Crystals that contain iron: formation energy and degree of spin polarisation near the Fermi level

For 12 crystals that contain iron, we compute the formation energy and degree of spin polarisation near the Fermi level with PBEsol, using the unnamed code, and collect the results in the table below.

| crystal | structure | formation energy (eV/atom) | degree of spin polarisation (%) |
|---|---|---|---|
| FeCo2Ni3 | P4mm | -0.0031 | 65.61 |
| FeCo2NiB2 | Cm | -0.3027 | 45.56 |
| FeMoSi2 | P2_1 | -0.4379 | 3.92 |
| Fe3CoNi3 | Imm2 | 0.0094 | 57.85 |
| FeNi3Pd2 | P4mm | 0.0250 | 70.77 |
| FeCu2SnSe4 | I-42m | -0.2093 | 43.43 |
| Fe2Ni5Pt | P4/mmm | -0.1045 | 60.19 |
| Fe7Co | Immm | -0.0044 | 34.45 |
| MnFe2Ni5 | C222 | -0.0060 | 34.87 |
| Mn4Fe5Pt | P4/mmm | 0.0711 | 23.13 |
| FeNi3Ir3Ge | P4mm | -0.0951 | 1.16 |
| Mn2FeNi3 | P4mm | 0.0294 | 20.56 |

The formation energy does not follow the degree of spin polarisation near the Fermi level in any clear way here. The degree of spin polarisation near the Fermi level ranges from 1.16 % for FeNi3Ir3Ge up to 70.77 % for FeNi3Pd2.